The table below lists the band gaps of 7 crystals of space group R3m, as calculated with LDA in FLEUR. The crystal structures had been relaxed with PBE before these calculations. The values of the mean atomic mass follow directly from the chemical formula and are not calculated results.

| crystal | band gap (eV) | mean atomic mass (u) |
|---|---|---|
| Al2O3 | 3.924 | 20.39 |
| AlInO3 | 1.923 | 37.96 |
| MgZn4O5 | 0.881 | 36.58 |
| Si6GeSn | 0.216 | 44.98 |
| LuSc3AlN5 | 0.000 | 40.69 |
| MgCd4O5 | 0.000 | 55.39 |
| MgHg4O5 | 0.000 | 90.67 |

Averaged over the 3 crystals that contain aluminium, the band gap is 1.949 eV, and averaged over the others, 0.274 eV. For most entries, a higher mean atomic mass is accompanied by a smaller band gap. This does not hold for AlInO3 and MgZn4O5. The mean atomic mass of AlInO3 is higher (37.96 u against 36.58 u), but its band gap is larger (1.923 eV against 0.881 eV).